Sheets that contain selenium compared by effective hole mass and ionisation energy

For 9 sheets that contain selenium we calculated the effective hole mass and ionisation energy with r2SCAN+D3(BJ), using the unnamed code. The results are collected in the table below.

```
crystal             form  hole mass (mₑ)  ionisation energy (eV)
ScSiSe3         4 layers             4.7                    6.38
Al2Se5      single layer             1.6                    5.70
ZrHf2Se4S2  single layer             0.2                    6.08
In2Se3      single layer             0.4                    5.70
MoTeSe      single layer             0.8                    5.18
Zr2HfSe6        2 layers             0.2                    5.93
Sb4Se3S3        3 layers             1.2                    5.41
MgPSe3          3 layers             0.6                    6.26
BiSbTeSe2   single layer             0.5                    5.80
```

In this table, effective hole mass and ionisation energy show no clear relation to each other. Of the crystals listed, ScSiSe3 has the highest ionisation energy (6.38 eV) and MoTeSe has the lowest ionisation energy (5.18 eV).